### Table of effective hole mass and band gap for crystals that contain aluminium

We calculate the effective hole mass and band gap of 9 crystals that contain aluminium with PBE+D3(BJ), using SIESTA, and collect the results in the table below. We take the mean atomic mass from the formula, not from the calculations.

| crystal | structure | hole mass (mₑ) | mean atomic mass (u) | band gap (eV) |
|---|---|---|---|---|
| Al2GaInSb2As2 | Pmm2 | 0.08 | 79 | 0.30 |
| AlIn7P8 | P-42m | 0.18 | 67 | 0.98 |
| AlSb | zinc blende | 0.18 | 74 | 1.28 |
| AlGa9In2Se12 | P31m | 0.24 | 76 | 0.90 |
| AlGa3In4Se4S4 | Pm | 0.28 | 71 | 0.84 |
| Al2GaInTeSe3 | Cm | 0.29 | 75 | 1.04 |
| AlB7N8 | Cmm2 | 1.31 | 13 | 3.95 |
| Al3InO6 | Cm | 2.55 | 29 | 2.92 |
| CaAlF5 | C2/c | 5.05 | 23 | 7.12 |

The band gap ranges from 0.30 eV for Al2GaInSb2As2 to 7.12 eV for CaAlF5. Most crystals that have a larger band gap show a lower mean atomic mass.

One departure is seen for AlSb, whose band gap of 1.28 eV is larger than the 0.98 eV of AlIn7P8, while its mean atomic mass of 74 u is higher than the 67 u of AlIn7P8. The tendency also fails for Al2GaInTeSe3 and AlGa3In4Se4S4. Al2GaInTeSe3 reaches a larger band gap than AlGa3In4Se4S4, 1.04 eV against 0.84 eV, and still ends up with a higher mean atomic mass: 75 u compared with 71 u. A mean band gap of 1.16 eV holds for the 6 crystals that contain indium, against 4.12 eV for the remaining ones.